The following table holds band gaps of 15 crystals of three elements, as computed with G0W0@r2SCAN in VASP. The structures come from an earlier relaxation with r2SCAN, a different method from the one used here. Mean atomic mass needs no calculation. The formula fixes it.

```
crystal          structure  band gap (eV)  mean atomic mass (u)
Cd2PbSe3              P3m1           1.70                111.49
MgZn3Te4              P3m1           2.57                 91.36
In3AsP2              I-4m2           0.93                 80.22
SnPbO3    cubic perovskite           2.96                 74.78
Mg4Te3Se             Pm-3m           1.53                 69.87
GaIn6P7                 R3           1.48                 69.68
ZnCd3S4              I-42m           2.47                 66.36
B3Sb2As               P3m1           1.29                 58.48
Li2PbF6               P321           6.78                 37.23
AlGa2N3               Imm2           4.05                 34.74
Al4AsP3                R3m           2.12                 34.47
Ti3GeO8              P-4m2           6.20                 28.69
Li2SnF6               P321          10.13                 27.40
Li2GeF6               P321          11.68                 22.28
LiAlO2            I4_1/amd           9.39                 16.48
```

The band gap spans from 0.93 eV for In3AsP2 to 11.68 eV for Li2GeF6. The table shows the band gap mostly running against the mean atomic mass: higher mean atomic mass, smaller band gap. Compare MgZn3Te4 with B3Sb2As: the mean atomic mass of MgZn3Te4 is higher (91.36 u against 58.48 u), and still its band gap is larger, at 2.57 eV against 1.29 eV. Replacing one element by the next heavier member of its group lowers the band gap each time: Li2GeF6 11.68 eV, Li2SnF6 10.13 eV, Li2PbF6 6.78 eV.